# Films with (110) faces that contain silver: density of states near the Fermi level and work function

Here I have collected density of states near the Fermi level and work function for 13 films with (110) faces that contain silver. All values were calculated with PBEsol, using GPAW 26.7.0. Before these calculations, all structures were relaxed with PBE.

| crystal | crystal structure | film | DOS within 0.2 eV of the Fermi level (states/eV per atom) | work function (eV) |
|---|---|---|---|---|
| Ti2Ag(110) | I4/mmm | 10.4 Å | 1.505 | 3.916 |
| ScAg(110) | CsCl type | 14.6 Å | 1.044 | 3.695 |
| AgSe(110) | zinc blende | 10.5 Å | 0.937 | 5.860 |
| Na3Y3Zn2InAg3(110) | – | 8 Å, Zn at the surface | 0.853 | 3.208 |
| Na3Y3InTl2Ag3(110) | – | 8 Å, Tl at the surface | 0.816 | 3.423 |
| Na3Y3InCd2Ag3(110) | – | 8 Å, Cd at the surface | 0.803 | 3.260 |
| NaYInAg(110) | – | 8 Å, In at the surface | 0.750 | 3.430 |
| Sc3Cd2Ag5(110) | – | 12 Å, Cd at the surface | 0.691 | 4.119 |
| LiMg2Ag(110) | Heusler | 4.7 Å | 0.569 | 3.618 |
| SrAg2(110) | – | 8 Å, Ag at the surface | 0.490 | 3.288 |
| AgPb(110) | CsCl type | 15.5 Å | 0.465 | 4.096 |
| NiCuAgSn(110) | F-43m | 8.9 Å | 0.458 | 4.498 |
| Ag(110) | fcc | 13.2 Å | 0.280 | 4.229 |

The work function is largest for AgSe(110), with 5.860 eV, and smallest for Na3Y3Zn2InAg3(110), with 3.208 eV. Work function and density of states near the Fermi level do not appear to be connected in any clear way here.